The unnamed code was used with revPBE to calculate volume per atom and lattice parameter c. The calculations cover 6 crystals of space group C2/m. The table below gives the results.

| crystal | volume per atom (Å³) | c (Å) |
|---|---|---|
| Li3Al2GaO6 | 8.8 | 5.15 |
| Li3AlGa2O6 | 9.1 | 5.19 |
| Ba2PbBiO6 | 17.1 | 6.26 |
| Se | 23.8 | 5.21 |
| Ba2PbBiS6 | 29.6 | 7.53 |
| Te | 33.8 | 5.90 |

Of all crystals in the table, Ba2PbBiS6 has the largest lattice parameter c, with 7.53 Å. Li3Al2GaO6 has the smallest, with 5.15 Å. Crystals with a larger volume per atom mostly have a larger lattice parameter c as well. The tendency does not hold for every pair. For Se, the volume per atom is larger than for Ba2PbBiO6 (23.8 Å³ and 17.1 Å³), but the lattice parameter c is smaller (5.21 Å and 6.26 Å).

Densities from revPBE are usually slightly too low. This is because revPBE usually gives slightly larger volumes than measured. Calculations of this kind do not establish that a crystal can be made. Some of the crystals here exist only on paper.